## Mean nearest-neighbour distance, band gap, layer spacing and interlayer binding energy of sheets that contain sulfur

We calculated mean nearest-neighbour distance, band gap, layer spacing and interlayer binding energy for 17 sheets that contain sulfur with PBE+D3(BJ), using GPAW 26.7.0, and put the results in the table below.

| crystal | form | mean nearest-neighbour distance (Å) | band gap (eV) | layer spacing (Å) | binding energy of the two layers (J/m²) |
|---|---|---|---|---|---|
| NbSO | turned 180°, O over S | 2.21 | 0.000 | 5.9120 | 0.3402 |
| BiSbTe2S | parallel, Te over Te | 2.92 | 0.466 | 9.7309 | 0.4134 |
| WSeS | turned 180°, Se over S | 2.45 | 1.089 | 6.8063 | 0.3785 |
| TaTeS | turned 180°, S over Te | 2.58 | 0.000 | 6.8786 | 0.4276 |
| Bi2Te2S | turned 180°, Te over S | 3.01 | 0.629 | 9.9731 | 0.3993 |
| SnS2 | parallel, S over S | 2.58 | 1.504 | 6.5930 | 0.1869 |
| Al2SeS | parallel, Se over a hollow | 2.39 | 1.703 | 8.0068 | 0.2726 |
| GaS | turned 180°, S over S | 2.36 | 2.240 | 8.3447 | 0.1874 |
| HfSeS | parallel, S over Hf | 2.59 | 0.566 | 6.1029 | 0.3488 |
| GaInSeS | turned 180°, S over Se | 2.51 | 1.358 | 8.7140 | 0.1890 |
| MoSeS | parallel, S over a hollow | 2.45 | 0.802 | 6.2145 | 0.5160 |
| HfS2 | turned 180°, S over S | 2.54 | 1.071 | 6.3303 | 0.2595 |
| TaS2 | turned 180°, S over Ta | 2.47 | 0.000 | 6.0348 | 0.5050 |
| Al2CuS4 | turned 180°, S over S | 2.26 | 0.000 | 12.4924 | 0.5378 |
| ZrSeS | parallel, Se over Se | 2.60 | 0.516 | 5.9054 | 0.4083 |
| GaInS2 | parallel, S over Ga | 2.45 | 1.474 | 7.9244 | 0.2819 |
| ZrS2 | turned 180°, S over Zr | 2.56 | 1.023 | 5.8175 | 0.3627 |

Interlayer binding energy and band gap mostly pull in opposite directions in this table. One exception is MoSeS against NbSO: MoSeS has the higher interlayer binding energy (0.5160 J/m² versus 0.3402 J/m²), but its band gap is larger, 0.802 eV versus 0.000 eV.